Calculated density of states near the Fermi level, net spin moment per atom and Fermi velocity of crystals of three elements

The following table collects density of states near the Fermi level, net spin moment per atom and Fermi velocity for 7 crystals of three elements. These are calculated values, obtained with rev-vdW-DF2 using VASP. Before these calculations, the structures had been relaxed with another method, PBEsol. The column with the mean atomic mass is not calculated. Its values follow from the formula of each crystal.

| crystal | structure | mean atomic mass (u) | DOS within 0.2 eV of the Fermi level (states/eV per atom) | net moment per atom (μB) | mean Fermi velocity (×10⁵ m/s) |
|---|---|---|---|---|---|
| Al2CoCu | P4/mmm | 44.1 | 0.5 | 0.00 | 4.47 |
| VNiSi | half-Heusler | 45.9 | 1.3 | 0.29 | 1.43 |
| V2MnCo | P4/mmm | 53.9 | 0.9 | 0.40 | 2.55 |
| FeCoNi | P3m1 | 57.8 | 1.3 | 1.53 | 2.38 |
| MnGaNi2 | Heusler | 60.5 | 0.7 | 0.98 | 4.19 |
| NiMoSi | half-Heusler | 60.9 | 1.2 | 0.42 | 2.07 |
| Fe2AsBr | P-6m2 | 66.6 | 0.9 | 0.91 | 2.02 |

There is a tendency in the table for the mean atomic mass to be higher where the net spin moment per atom is larger. We should not read too much into this tendency. For FeCoNi the net spin moment per atom is 1.53 μB and for NiMoSi it is 0.42 μB, so FeCoNi has the larger net spin moment per atom. Its mean atomic mass, however, is lower, at 57.8 u against 60.9 u. The net spin moment per atom ranges from 0.00 μB for Al2CoCu to 1.53 μB for FeCoNi.